## Calculated values of lattice parameter a and lattice parameter b for crystals of space group P1 that contain chlorine

Using PET-MAD-S 1.6+D3(BJ) in UPET 0.3.1, we calculated the lattice parameter a and lattice parameter b of 10 crystals of space group P1 that contain chlorine, which the table below summarizes.

| crystal | a (Å) | b (Å) |
|---|---|---|
| Nb2Br3Cl5 | 6.8882 | 6.890 |
| Zr2Br7Cl | 6.5038 | 6.618 |
| ZrHfBr7Cl | 6.5035 | 6.632 |
| Zr2Br5Cl3 | 6.4150 | 6.509 |
| YTaBr2Cl6 | 6.3568 | 6.334 |
| Zr2Br3Cl5 | 6.3499 | 6.485 |
| ZrHfBr3Cl5 | 6.3424 | 6.482 |
| HfTiBr5Cl3 | 6.2495 | 6.375 |
| HfTiBrCl7 | 6.1756 | 6.328 |
| Ti2Br3Cl5 | 6.0543 | 6.288 |

Crystals with a larger lattice parameter b tend to have a larger lattice parameter a as well. The trend does not hold for ZrHfBr3Cl5 and YTaBr2Cl6. Although the lattice parameter b of ZrHfBr3Cl5 is larger (6.482 Å compared with 6.334 Å), its lattice parameter a is smaller, at 6.3424 Å against 6.3568 Å. For the 3 crystals that contain titanium, the mean lattice parameter b is 6.330 Å. The remaining crystals average 6.564 Å. Some of these crystals exist only on paper, and calculations of this kind cannot show whether all of them can be made.